## A look at formation energy, minimum optical phonon frequency, shear modulus and band gap in crystals that contain barium

For 16 crystals that contain barium, the formation energy, minimum optical phonon frequency, shear modulus and band gap shown below come from calculations with PBEsol, run in SIESTA 5.4.2.

| crystal | structure | formation energy (eV/atom) | min. optical phonon at Γ (cm⁻¹) | shear modulus (GPa) | band gap (eV) |
|---|---|---|---|---|---|
| Ba2TaAlO6 | Fm-3m | -3.2567 | 142 | 111.76 | 3.554 |
| BaSrTa2O6 | Fm-3m | -3.1354 | 95 | 97.95 | 0.000 |
| BaSrF4 | R-3m | -4.1231 | 81 | 30.14 | 6.699 |
| Ba2PBr | R-3m | -1.7905 | 71 | 17.29 | 1.381 |
| BaPbP | P-6m2 | -0.5998 | 62 | 9.37 | 0.000 |
| Ba2SrO3 | P-3m1 | -2.8380 | 61 | 46.73 | 2.270 |
| Ba3SeS2 | P-6m2 | -2.2377 | 55 | 22.82 | 2.172 |
| BaPb2As2 | P-3m1 | -0.4884 | 51 | 6.34 | 0.000 |
| BaNa2IN | P4/mmm | -0.8119 | 51 | 22.46 | 0.000 |
| BaHg2P2 | P-3m1 | -0.5684 | 46 | 24.75 | 0.000 |
| BaZr2PbO6 | Pmm2 | -3.0513 | 46 | 75.31 | 3.259 |
| BaPb2P2 | P-3m1 | -0.5261 | 45 | 17.70 | 0.000 |
| Ba2Mg | I4/mcm | -0.0300 | 41 | 9.81 | 0.000 |
| RbBa2PCl2 | P-6m2 | -1.8734 | 39 | 12.42 | 1.474 |
| BaNa2NCl | P4/mmm | -0.9329 | 27 | 21.60 | 0.000 |
| BaSrZr2O6 | Fm-3m | -3.5055 | -142 | 99.10 | 3.120 |

As a rule, the formation energy falls as the shear modulus rises in this table. Not every pair fits. With a shear modulus of 24.75 GPa, BaHg2P2 is ahead of RbBa2PCl2 at 12.42 GPa, but its formation energy of -0.5684 eV/atom is higher than the -1.8734 eV/atom of RbBa2PCl2. Any negative entry among these phonon frequencies should be read as an imaginary frequency. Its presence tells us that the crystal, arranged this way, is not stable. Some of these crystals exist only on paper, and calculations of this kind cannot show which of them can be made.